The substitution energy and distance to the site's neighbours of point defects in crystals that contain gallium from calculation

We calculated the substitution energy and distance to the site's neighbours of 7 point defects in crystals that contain gallium with PET-OMat-S+D3(BJ) in UPET and list the results below.

| crystal | crystal structure | defect | substitution energy (eV) | mean distance to neighbours (Å) |
|---|---|---|---|---|
| GaInSeS | R3m | Pb-doped, cell of 28 atoms | 0.99 | 2.7175 |
| Ga2In2Se3S | P3m1 | Ge-doped, +1% biaxial strain in the (0001) plane, cell of 32 atoms | 1.13 | 2.5684 |
| GaAlP2 | P-4m2 | Hg-doped, cell of 32 atoms | 1.74 | 2.5118 |
| AlGaIn2P4 | P3m1 | Ge-doped, cell of 32 atoms | 1.43 | 2.4216 |
| Al2GaInO6 | R3 | Cd-doped, cell of 40 atoms | 2.28 | 2.2957 |
| Al2GaN3 | Cm | Pb-doped, cell of 36 atoms | 6.05 | 2.1576 |
| KGaF4 | I-4m2 | Zn-doped, cell of 30 atoms | 3.81 | 1.8872 |

The lowest substitution energy, 0.99 eV, belongs to Pb-doped GaInSeS, and the highest, 6.05 eV, to Pb-doped Al2GaN3. Ordered by substitution energy, the crystals fall roughly into the reverse order of distance to the site's neighbours.

One departure from this trend concerns Hg-doped GaAlP2 and Ge-doped AlGaIn2P4. Although the substitution energy of Hg-doped GaAlP2 is higher (1.74 eV versus 1.43 eV), its distance to the site's neighbours is larger (2.5118 Å versus 2.4216 Å). Crystals that contain indium, 4 in number, average 1.46 eV in substitution energy, while the remainder average 3.87 eV. The defects are neutral, and their energies refer to atoms exchanged with the pure elements.